Volume per atom, Young's modulus, minimum optical phonon frequency and transverse speed of sound of crystals of space group C2/m that contain gold

The following 7 crystals of space group C2/m that contain gold are listed with their volume per atom, Young's modulus, minimum optical phonon frequency and transverse speed of sound, as calculated in UPET 0.3.1 with PET-OMat-S.

```json
[
  {"crystal": "CuAu4", "volume per atom (Å³)": 16.8, "Young's modulus (GPa)": 45.56, "min. optical phonon at Γ (cm⁻¹)": 54.5, "transverse speed of sound (km/s)": 1.0},
  {"crystal": "CoAgAu2", "volume per atom (Å³)": 16.4, "Young's modulus (GPa)": 70.91, "min. optical phonon at Γ (cm⁻¹)": 70.3, "transverse speed of sound (km/s)": 1.3},
  {"crystal": "AuPd3Sn4", "volume per atom (Å³)": 21.4, "Young's modulus (GPa)": 51.12, "min. optical phonon at Γ (cm⁻¹)": 51.4, "transverse speed of sound (km/s)": 1.4},
  {"crystal": "Cu3Au4PdSn4", "volume per atom (Å³)": 18.9, "Young's modulus (GPa)": 65.57, "min. optical phonon at Γ (cm⁻¹)": 20.4, "transverse speed of sound (km/s)": 1.4},
  {"crystal": "AgAuPd2", "volume per atom (Å³)": 16.5, "Young's modulus (GPa)": 112.84, "min. optical phonon at Γ (cm⁻¹)": 79.3, "transverse speed of sound (km/s)": 1.8},
  {"crystal": "Ni2AgAu", "volume per atom (Å³)": 14.4, "Young's modulus (GPa)": 131.20, "min. optical phonon at Γ (cm⁻¹)": 106.5, "transverse speed of sound (km/s)": 2.0},
  {"crystal": "FeAuB8", "volume per atom (Å³)": 8.4, "Young's modulus (GPa)": 263.39, "min. optical phonon at Γ (cm⁻¹)": 51.1, "transverse speed of sound (km/s)": 3.9}
]
```

The table shows a tendency toward a higher transverse speed of sound in crystals with a higher Young's modulus. The tendency does not hold for CoAgAu2 and AuPd3Sn4. Although the Young's modulus of CoAgAu2 (70.91 GPa) is higher than that of AuPd3Sn4 (51.12 GPa), its transverse speed of sound (1.3 km/s) is lower than that of AuPd3Sn4 (1.4 km/s).